This table gives the Debye temperature and shear modulus of 13 crystals of four elements. The values come from MACE-MPA-0+D3(BJ) calculations run in MACE 0.3.16.

```
crystal             elastic Debye temperature (K)  shear modulus (GPa)
LiAlCd2Te4 (I-42m)                          161.2                11.70
MgCd4Te2Se3 (R3m)                           163.4                12.13
NaSbTeSe (P2/m)                             209.8                19.29
MgZn3CdSe5 (R3m)                            226.3                19.01
Zn3Cd2HgS6 (Pm)                             245.0                21.40
LaAlAu2O4 (C2/m)                            278.1                36.57
VCu3SeS3 (R3m)                              321.1                30.48
LaLu5Sc2O12 (Cm)                            377.3                58.33
Cd2SiSnO6 (R3)                              396.6                47.76
Mg3Zn2CdO6 (Cm)                             401.4                35.05
Zn2Al2CdO6 (R3m)                            421.8                41.71
LiNbSO (C2/m)                               489.2                56.94
NaLaZr2O6 (P4/mmm)                          504.1                69.08
```

The Debye temperature and the shear modulus tend to rise together. Where the Debye temperature is higher, the shear modulus is mostly higher too. Zn2Al2CdO6 and LaLu5Sc2O12 go against this tendency. Zn2Al2CdO6 has the higher Debye temperature of the two (421.8 K against 377.3 K). Yet its shear modulus is lower (41.71 GPa against 58.33 GPa). The 7 crystals that contain oxygen have a mean shear modulus of 49.35 GPa. The other crystals have a mean of 19.00 GPa.